For 18 crystals of space group Cm that contain phosphorus the calculated minimum direct gaps are given below. The calculations used GLLB-SC and were run in GPAW. Structural relaxation was done beforehand with PBEsol. The mean atomic mass needs no calculation, since it follows from the formula of each crystal.

| crystal | minimum direct gap (eV) | mean atomic mass (u) |
|---|---|---|
| Al8AsP7 | 1.2 | 31.72 |
| Al5GaP6 | 3.1 | 32.54 |
| GaAlP2 | 3.0 | 39.66 |
| Al2Ga3AsP4 | 2.8 | 46.20 |
| YAl2Ga2InP6 | 2.2 | 48.58 |
| AlGaInP3 | 2.8 | 50.74 |
| Al2GaIn2P5 | 2.9 | 50.82 |
| Ga5AsP4 | 2.6 | 54.74 |
| Ga3InP4 | 2.1 | 55.99 |
| AlGaIn2P4 | 1.9 | 56.28 |
| Al6Sb3As2P | 1.3 | 59.00 |
| Al3In5AsP7 | 2.3 | 59.17 |
| AlGaIn3P5 | 2.2 | 59.60 |
| Ga2AsP | 1.6 | 61.34 |
| Ga3InAsP3 | 1.8 | 61.48 |
| Ga4SbAs2P3 | 0.9 | 64.34 |
| Ga5SbAs2P2 | 1.1 | 68.22 |
| GaIn4AsP4 | 1.2 | 72.78 |

Broadly, a larger minimum direct gap comes with a lower mean atomic mass in this table, although the pattern is not strict. Al3In5AsP7 and Al8AsP7 go against this tendency. Al3In5AsP7 has the larger minimum direct gap (2.3 eV against 1.2 eV), yet its mean atomic mass is higher (59.17 u against 31.72 u).

Averaged over the 3 crystals that contain antimony, the minimum direct gap is 1.1 eV. For the rest it is 2.2 eV. Al5GaP6 has the largest minimum direct gap here, at 3.1 eV, and Ga4SbAs2P3 the smallest, at 0.9 eV.

Calculations of this kind do not show whether all of these crystals can be made. Some of them exist only on paper.